Calculated lattice parameter a, formation energy and effective hole mass of crystals of space group Pc

Below are 6 crystals of space group Pc with their lattice parameter a, formation energy and effective hole mass. All values come from r2SCAN+rVV10 calculations run in VASP.

<table>
<tr><th>crystal</th><th>a (Å)</th><th>formation energy (eV/atom)</th><th>hole mass (mₑ)</th></tr>
<tr><td>Ga4As3P</td><td>6.851</td><td>-0.45</td><td>0.151</td></tr>
<tr><td>Al4As3P</td><td>6.874</td><td>-0.63</td><td>0.289</td></tr>
<tr><td>Li2ZnSnS4</td><td>6.365</td><td>-1.10</td><td>0.775</td></tr>
<tr><td>Li2MgSnS4</td><td>6.424</td><td>-1.27</td><td>0.815</td></tr>
<tr><td>GeSnSeS</td><td>7.729</td><td>-0.39</td><td>0.833</td></tr>
<tr><td>Li2MnSnS4</td><td>6.419</td><td>-1.13</td><td>0.895</td></tr>
</table>

Of all entries, GeSnSeS reaches the largest lattice parameter a with 7.729 Å, while Li2ZnSnS4 stays at 6.365 Å, the smallest value listed. Sorting by lattice parameter a roughly sorts by formation energy too: a larger lattice parameter a mostly goes with a higher formation energy. An exception appears with Li2MgSnS4, whose lattice parameter a of 6.424 Å exceeds that of Li2ZnSnS4 (6.365 Å). Its formation energy, -1.27 eV/atom, is nevertheless lower than that of Li2ZnSnS4, -1.10 eV/atom. Averaged over the 3 crystals that contain lithium, the lattice parameter a is 6.403 Å. For the rest it is 7.151 Å.